## Table of mean nearest-neighbour distance and surface energy for films that contain tellurium

The following table holds calculated mean nearest-neighbour distance and surface energy for 12 films that contain tellurium. The calculations used PET-MAD-S 1.6 and were run in UPET 0.3.1.

| crystal | crystal structure | film | mean nearest-neighbour distance (Å) | surface energy (J/m²) |
|---|---|---|---|---|
| PbTe(001) | rock salt | 9.8 Å | 3.1829 | 0.28 |
| Sb2Te3(010) | Immm | 9.4 Å | 2.9806 | 0.19 |
| Pb3TeSe2(010) | P2_1/m | 8.8 Å | 2.8920 | 0.27 |
| MgTe(11-20) | wurtzite | 11.4 Å | 2.7552 | 0.34 |
| Ag2Te(010) | P2_1/c | 4.5 Å | 2.7474 | 0.28 |
| Pb6TeSe2S3(100) | C2/m | 6.4 Å | 2.7126 | 0.50 |
| Hg2TeSe(11-20) | P3m1 | 8.9 Å | 2.6686 | 0.15 |
| Hg2TeS(11-20) | R3m | 6.6 Å | 2.5937 | 0.18 |
| SiTe2(110) | I-42d | 20.0 Å | 2.4927 | 0.44 |
| Zn4CdTe4S(100) | Imm2 | 4.3 Å | 2.4747 | 0.29 |
| FeTe2(001) | Pnnm | 7.8 Å | 2.4595 | 1.05 |
| ZnSnTeC(11-20) | R3m | 5.6 Å | 2.1320 | -0.41 |

Knowing the surface energy of a crystal here says little about its mean nearest-neighbour distance. The surface energy ranges from -0.41 J/m² for ZnSnTeC(11-20) to 1.05 J/m² for FeTe2(001).